### Maximum atomic spin moments of crystals of space group C2/m

Values of maximum atomic spin moments for 11 crystals of space group C2/m. They were calculated in VASP 6.6.1 with PBE. The column for mean atomic mass is not computed. It is taken from the chemical formula.

| crystal | max. spin moment of an atom (μB) | mean atomic mass (u) |
|---|---|---|
| Nb3V2N5 | 0.9 | 45.1 |
| Ni2PbAs2H2O10 | 0.8 | 37.4 |
| K4GaNi8 | 0.6 | 53.5 |
| Zr3NiGe3 | 0.0 | 78.6 |
| Fe3Ni4 | 2.7 | 57.5 |
| Sc2Cr17C2 | 0.0 | 47.5 |
| FeCo2Pt3 | 3.0 | 126.5 |
| Al2FeRuO6 | 2.9 | 30.7 |
| Sr13Al12Co2 | 1.1 | 58.5 |
| Sc3NiSi3 | 0.0 | 39.7 |
| Cr2PbAs2H2O10 | 2.8 | 36.6 |

In this table, mean atomic mass and maximum atomic spin moment show no clear relation. The mean atomic mass is almost equal for Fe3Ni4 (57.5 u) and Sr13Al12Co2 (58.5 u). The maximum atomic spin moment is not: 2.7 μB against 1.1 μB. Mean maximum atomic spin moment: 2.9 μB for the 3 crystals that contain iron, 0.8 μB for the rest. Not every crystal here is known to be makeable. Some are only hypothetical.